**Crystals that contain sulfur, computed density, minimum optical phonon frequency and band gap**

Below are 6 crystals that contain sulfur. For each, density, minimum optical phonon frequency and band gap were calculated with PBE, using VASP 6.6.1.

| crystal | structure | density (g/cm³) | min. optical phonon at Γ (cm⁻¹) | band gap (eV) |
|---|---|---|---|---|
| Zn4Se3S | Pm-3m | 5.89 | −70.9 | 0.000 |
| Sc3BePS4 | P-43m | 2.84 | 111.3 | 1.315 |
| Au4SeS | Amm2 | 9.63 | −78.7 | 0.157 |
| KInS2 | R-3m | 3.67 | 90.8 | 1.831 |
| Sn2SN2 | P6_3/mmc | 6.39 | −72.4 | 0.000 |
| Sn3SeS2 | P-3m1 | 5.33 | −46.4 | 0.000 |

The minimum optical phonon frequency is highest for Sc3BePS4 (111.3 cm⁻¹) and lowest for Au4SeS (−78.7 cm⁻¹). In this table, the ranking by minimum optical phonon frequency is the exact reverse of the ranking by density. Split the table by whether the crystals contain selenium. The 3 that do have a mean minimum optical phonon frequency of −65.3 cm⁻¹. The others have a mean of 43.2 cm⁻¹. With PBE, calculated band gaps are usually too small compared with measurement. Note on the table: a negative phonon frequency denotes an imaginary frequency. Such a mode indicates that this form of the structure is not stable.